The values in the table are not measured but calculated: change in volume per atom, distance to the site's neighbours and density of states near the Fermi level for 8 point defects in crystals that contain gallium, obtained with PBE in VASP.

```
crystal,crystal structure,defect,change in volume (%),mean distance to neighbours (Å),DOS within 0.4 eV of the Fermi level (states/eV per atom)
Al5GaAs2N4,P3m1,"C-doped, cell of 48 atoms",0.199,1.9774,0.11
Ga2AsN,P3m1,25% C,-1.084,2.0539,0.13
Ga5Sb4P,R3m,6.67% Ge,0.910,2.7091,0.12
GaAu,Pnma,25% Pt,-3.427,2.8040,0.26
GaInSbAs,R3m,12.5% Te,2.378,2.8824,0.11
GaBi,zinc blende,"Hg-doped, cell of 32 atoms",0.588,2.8866,0.18
ZrGa3,I4/mmm,6.67% Al,-0.140,2.9272,0.32
Li4GaAu2Pb,R3m,"Sn-doped, cell of 32 atoms",-1.112,3.0023,0.28
```

Here the change in volume per atom and the density of states near the Fermi level tend to move in opposite directions. Check ZrGa3 with 6.67% Al and GaAu with 25% Pt for yourself. ZrGa3 with 6.67% Al has the larger change in volume per atom (-0.140 %, against -3.427 % for GaAu with 25% Pt), yet its density of states near the Fermi level (0.32 states/eV per atom) is higher than that of GaAu with 25% Pt (0.26 states/eV per atom).